This section collects densities of states near the Fermi level for 6 crystals of two elements. The values are results of LDA+SOC calculations carried out with GPAW 26.7.0. Structural relaxation had been done separately, with r2SCAN+D3(BJ), prior to the calculations reported here. The mean atomic mass listed in the table is not a calculated result. It follows directly from the chemical formula.

```
crystal	DOS within 0.2 eV of the Fermi level (states/eV per atom)	mean atomic mass (u)
YCl (P-3m1)	1.369	62.2
PtTe2 (CdI2 type)	0.462	150.1
YI (P-3m1)	1.449	107.9
In2Se3 (R-3m)	0.166	93.3
YBr (P-3m1)	1.375	84.4
TiSe2 (P6_3mc)	0.364	68.6
```

- At the upper end of the density of states near the Fermi level column stands YI with 1.449 states/eV per atom. At the lower end stands In2Se3 with 0.166 states/eV per atom.
- No clear connection between the mean atomic mass and the density of states near the Fermi level can be seen in these data.
- The 3 crystals that contain yttrium have a mean density of states near the Fermi level of 1.398 states/eV per atom, the others one of 0.331 states/eV per atom.